Here are formation energy, density and mean nearest-neighbour distance for 7 crystals of space group P3m1. All values come from MACE-MPA-0 calculations run in MACE.

```
crystal,formation energy (eV/atom),density (g/cm³),mean nearest-neighbour distance (Å)
CoRh7Ru6,0.0367,11.9,2.646
Mg3SiSe,-0.3262,2.6,2.653
TaCoMo,0.1570,12.5,2.656
MgCd2O3,-1.6385,5.3,2.104
Na3Li3Sb2,-0.4688,2.8,2.939
HfTa4NbC2N4,-0.8097,13.3,2.228
ZrSi3O8,-2.9615,2.1,1.649
```

On the whole, crystals with a larger mean nearest-neighbour distance also have a higher formation energy, though not every pair follows this. Not every pair follows it. For Na3Li3Sb2 the mean nearest-neighbour distance is 2.939 Å and for CoRh7Ru6 it is 2.646 Å, but the formation energy of Na3Li3Sb2 (-0.4688 eV/atom) is lower than that of CoRh7Ru6 (0.0367 eV/atom).